# Calculated work function and density of states near the Fermi level for films that contain silver

The table below lists 12 films that contain silver with their work function and density of states near the Fermi level, all calculated with r2SCAN+SOC in the unnamed plane-wave code. The crystal structures used here had been relaxed beforehand with r2SCAN.

| crystal | crystal structure | film | work function (eV) | DOS within 0.2 eV of the Fermi level (states/eV per atom) |
|---|---|---|---|---|
| YMgAg(10-10) | P-62m | 19.6 Å | 3.212 | 0.88 |
| Th2Ag(101) | I4/mcm | 11.3 Å | 3.269 | 1.26 |
| BaMgAgGe2(100) | I-4m2 | 6.8 Å | 3.539 | 0.45 |
| ThAg2(11-20) | P6/mmm | 12.0 Å | 3.739 | 0.89 |
| Ag2Mo3(100) | C2/m | 20.4 Å | 4.030 | 0.64 |
| ZrAg5(110) | P4/mmm | 6.2 Å | 4.092 | 0.48 |
| In2Ag(100) | I4/mcm | 13.6 Å | 4.117 | 0.42 |
| Ag8Au(100) | I4/mmm | 17.2 Å | 4.157 | 0.32 |
| Al3Cu3Ag(11-20) | R3m | 6.9 Å | 4.215 | 0.35 |
| AgSnBi(11-20) | R-3m | 9.0 Å | 4.417 | 0.44 |
| AgAu3(100) | I4/mmm | 6.1 Å | 4.901 | 0.26 |
| Ag4TeSe5(110) | I4/m | 18.5 Å | 4.964 | 0.49 |

Among these crystals, Ag4TeSe5(110) has the largest work function, at 4.964 eV, and YMgAg(10-10) the smallest work function, at 3.212 eV. Crystals with a larger work function mostly have a lower density of states near the Fermi level, although this is a tendency rather than a strict rule. Not every pair follows this. Although Ag4TeSe5(110) has a larger work function than In2Ag(100) (4.964 eV against 4.117 eV), its density of states near the Fermi level is higher (0.49 states/eV per atom against 0.42 states/eV per atom).